### Calculated minimum direct gap, volume per atom and density of crystals that contain strontium

We calculated the minimum direct gap, volume per atom and density of 7 crystals that contain strontium with revPBE+D3(BJ), using CP2K. The values are collected below. The column for mean atomic mass is taken from the formula of each crystal rather than calculated.

| crystal | structure | minimum direct gap (eV) | volume per atom (Å³) | density (g/cm³) | mean atomic mass (u) |
|---|---|---|---|---|---|
| SrHgPBr | Pmm2 | 1.1 | 28.5 | 5.8 | 100 |
| SrPbO2 | Pma2 | 1.1 | 17.9 | 7.6 | 82 |
| SrS | rock salt | 3.0 | 26.8 | 3.7 | 60 |
| SrSeO4 | F-43m | 3.0 | 18.1 | 3.5 | 38 |
| SrO | rock salt | 3.6 | 17.5 | 4.9 | 52 |
| KSrCO3F | P-6m2 | 4.4 | 16.6 | 2.9 | 29 |
| Sr2CN2Cl2 | C2/m | 4.9 | 21.4 | 3.2 | 41 |

Sorting by density roughly reverses the order by minimum direct gap: a higher density mostly goes with a smaller minimum direct gap. An exception appears with SrO, whose density of 4.9 g/cm³ exceeds that of SrSeO4 (3.5 g/cm³). Its minimum direct gap, 3.6 eV, is nevertheless larger than that of SrSeO4, 3.0 eV.